Results for crystals of space group Ima2: density and mean nearest-neighbour distance

Calculated values of density and mean nearest-neighbour distance follow for 8 crystals of space group Ima2. Method: PET-OMat-S. Program: UPET. Note on the mass column: it is taken from the formula and was not calculated.

<table>
<tr><th>crystal</th><th>density (g/cm³)</th><th>mean atomic mass (u)</th><th>mean nearest-neighbour distance (Å)</th></tr>
<tr><td>Ba2ZnBiSb</td><td>5.87</td><td>134.2</td><td>3.0710</td></tr>
<tr><td>Ba2ZnBiAs</td><td>5.87</td><td>124.8</td><td>2.9803</td></tr>
<tr><td>CsNaGeAs2</td><td>3.51</td><td>75.7</td><td>2.7911</td></tr>
<tr><td>Ba2In2O5</td><td>6.08</td><td>64.9</td><td>2.2423</td></tr>
<tr><td>FeCoB</td><td>7.83</td><td>41.9</td><td>2.1292</td></tr>
<tr><td>CoPdB</td><td>9.36</td><td>58.7</td><td>2.1268</td></tr>
<tr><td>CoNiB</td><td>8.19</td><td>42.8</td><td>2.1186</td></tr>
<tr><td>CoPtB</td><td>13.65</td><td>88.3</td><td>2.0938</td></tr>
</table>

The mean nearest-neighbour distance ranges from 2.0938 Å for CoPtB to 3.0710 Å for Ba2ZnBiSb. Sorting by mean nearest-neighbour distance roughly reverses the order by density. A larger mean nearest-neighbour distance mostly means a lower density. An exception: Ba2ZnBiSb has a larger mean nearest-neighbour distance than CsNaGeAs2 (3.0710 Å, 2.7911 Å), but a higher density (5.87 g/cm³, 3.51 g/cm³). The mean nearest-neighbour distance neither rises nor falls all the way down the group: CoNiB 2.1186 Å, CoPdB 2.1268 Å, CoPtB 2.0938 Å. Whether each of these crystals can actually be made is not shown by these calculations. Some are known only on paper.